Calculated formation energy and elastic constant C44 of crystals of space group P4/mmm

For a first look at crystals of space group P4/mmm, the table shows the formation energy and elastic constant C44 of 6 of them, as calculated with PBE in SIESTA.

```
crystal   formation energy (eV/atom)  C44 (GPa)
TaCo2Ru                        -0.20      173.8
Cr2FeRuN                       -0.15      143.7
FeNi                           -0.08      126.8
HgRu2Si                        -0.22       95.8
ZnAgPt2                        -0.29       89.5
Al3Co                          -0.26       12.1
```

As a general tendency, the elastic constant C44 is higher where the formation energy is higher. FeNi and TaCo2Ru go against this. With -0.08 eV/atom, FeNi has the higher formation energy (for TaCo2Ru it is -0.20 eV/atom), but the elastic constant C44 of FeNi, 126.8 GPa, is lower than that of TaCo2Ru, 173.8 GPa.